The values in this table were calculated, not taken from elsewhere: lattice parameter a and transverse speed of sound for 8 crystals of space group P-43m, from PET-OMAD-S+D3(BJ) runs in UPET 0.3.1.

```
crystal	a (Å)	transverse speed of sound (km/s)
NaSrIn3P4	6.1832	1.775
Cd4Se3S	5.9559	1.544
Al4AsP3	5.4733	3.784
Al4As3P	5.5733	3.259
B4As3N	4.4790	5.066
Cd4SeS3	5.8329	1.674
SnC7	3.9758	6.085
B4AsN3	3.9306	7.001
```

There was a general tendency for a larger lattice parameter a to go with a lower transverse speed of sound. One exception was NaSrIn3P4: its lattice parameter a was larger than that of Cd4Se3S (6.1832 Å against 5.9559 Å), yet its transverse speed of sound was higher (1.775 km/s against 1.544 km/s). Taking only the 4 crystals that contain arsenic, I got a mean transverse speed of sound of 4.777 km/s. The others gave a mean of 2.769 km/s.